Crystals that contain lanthanum: Poisson's ratio and shear modulus

Calculations with PET-OMAD-S in UPET were performed for 12 crystals that contain lanthanum, and the resulting Poisson's ratio and shear modulus are collected in the table below.

\begin{tabular}{lrr}
\hline
crystal & Poisson's ratio & shear modulus (GPa) \\
\hline
SrLa (P4/mmm) & 0.3176 & 8 \\
LaAg (CsCl type) & 0.4254 & 9 \\
La2SbAs (P4/mmm) & 0.4141 & 13 \\
La2GaBiBr3 (P4/mmm) & 0.3403 & 15 \\
La2YSe3 (Immm) & 0.3718 & 19 \\
LaZnGaPt (R3m) & 0.3924 & 20 \\
La2Hg3Pt3 (Amm2) & 0.3652 & 25 \\
LaLu2ScS6 (Pmn2\_1) & 0.3162 & 25 \\
La2ZnAgSb4 (P-4m2) & 0.3146 & 27 \\
LaYV2O8 (I-4) & 0.3368 & 48 \\
LaRu2Si2 (I4/mmm) & 0.2820 & 65 \\
LaSc6AlN8 (C2/m) & 0.2506 & 110 \\
\hline
\end{tabular}

The shear modulus ranges from 8 GPa for SrLa to 110 GPa for LaSc6AlN8. A higher shear modulus tends to go with a lower Poisson's ratio in this table. LaZnGaPt and SrLa run against this tendency. Although LaZnGaPt has the higher shear modulus (20 GPa, compared with 8 GPa for SrLa), its Poisson's ratio of 0.3924 is higher than the 0.3176 of SrLa.